**Computed volume per atom and density for crystals of space group Cmmm**

For 17 crystals of space group Cmmm, the volume per atom and density were calculated with PET-MAD-S 1.6 using UPET, and the results are collected below. The listed mean atomic mass derives from composition alone, not from the calculations.

```
crystal      mean atomic mass (u)  volume per atom (Å³)  density (g/cm³)
Na6ICl5                     36.84                 24.06              2.5
HfTa2C3                     96.07                 11.48             13.9
ZrGeO4                      37.98                 11.08              5.7
V5Sn                        62.24                 14.52              7.1
Sc3GaN4                     32.58                 10.89              5.0
Sr2Ti2Se3O3                 55.59                 18.36              5.0
In4Br3Cl                    91.81                 30.49              5.0
W2MoS9                      62.68                 27.26              3.8
TiGeO4                      30.75                  9.88              5.2
W3S7O2                      67.33                 24.26              4.6
HfGeO4                      52.52                 10.91              8.0
Sc3InN4                     38.21                 11.65              5.4
MgCdF4                      35.45                 13.04              4.5
RhWS2O2                     63.81                 14.17              7.5
ZrNb5N6                     53.32                 11.10              8.0
ZrHfSe4                     97.60                 26.14              6.2
HfTiSe4                     90.37                 24.21              6.2
```

In4Br3Cl has the largest volume per atom (30.49 Å³) and TiGeO4 the smallest volume per atom (9.88 Å³). A higher mean atomic mass mostly goes with a larger volume per atom, though not in every case. The trend does not hold for HfTa2C3 and Na6ICl5, among others: HfTa2C3 has the higher mean atomic mass of the two (96.07 u against 36.84 u) but a smaller volume per atom (11.48 Å³ against 24.06 Å³). The series TiGeO4 9.88 Å³, ZrGeO4 11.08 Å³, HfGeO4 10.91 Å³ shows no steady trend in volume per atom as the element moves down its group.